PET-MAD-S 1.6 calculations in UPET supplied the formation energy, density and mean nearest-neighbour distance of the 12 crystals that contain gallium in the following table.

| crystal | formation energy (eV/atom) | density (g/cm³) | mean nearest-neighbour distance (Å) |
|---|---|---|---|
| GaGeBiTe4 (I-4m2) | -0.04 | 6.7 | 2.9341 |
| AlGaIn2Sb4 (Pmm2) | -0.23 | 5.3 | 2.7174 |
| Al2GaInSb4 (P1) | -0.24 | 4.9 | 2.6853 |
| Ga2InSbAs2 (P3m1) | -0.28 | 5.5 | 2.5450 |
| Ga4InBi3P2 (R3m) | -0.12 | 6.4 | 2.5356 |
| Ti3Ga4Mo3 (Amm2) | -0.35 | 7.6 | 2.5190 |
| Y6AlGaCd2S14 (P3) | -1.85 | 4.2 | 2.5077 |
| Ga3In2As5 (R3m) | -0.39 | 5.4 | 2.4894 |
| Al2GaCl9 (P-3m1) | -1.30 | 2.4 | 2.3310 |
| GaCuS2 (I-42d) | -0.74 | 4.4 | 2.2962 |
| Ga5AsN4 (I-4m2) | -0.45 | 6.0 | 2.0048 |
| Al3Ga3As2N4 (P3m1) | -0.62 | 4.9 | 1.9913 |

On the whole, the formation energy is higher where the density is higher. The tendency fails for Ga5AsN4 relative to Al2GaInSb4: the density is higher for Ga5AsN4 (6.0 g/cm³, as against 4.9 g/cm³), whereas the formation energy is lower (-0.45 eV/atom, as against -0.24 eV/atom). Ti3Ga4Mo3 and AlGaIn2Sb4 likewise depart from the tendency. With 7.6 g/cm³ against 5.3 g/cm³, Ti3Ga4Mo3 has the higher density, but its formation energy (-0.35 eV/atom) is lower than that of AlGaIn2Sb4 (-0.23 eV/atom). The 5 crystals that contain aluminium have a mean density of 4.3 g/cm³, the remainder one of 6.0 g/cm³.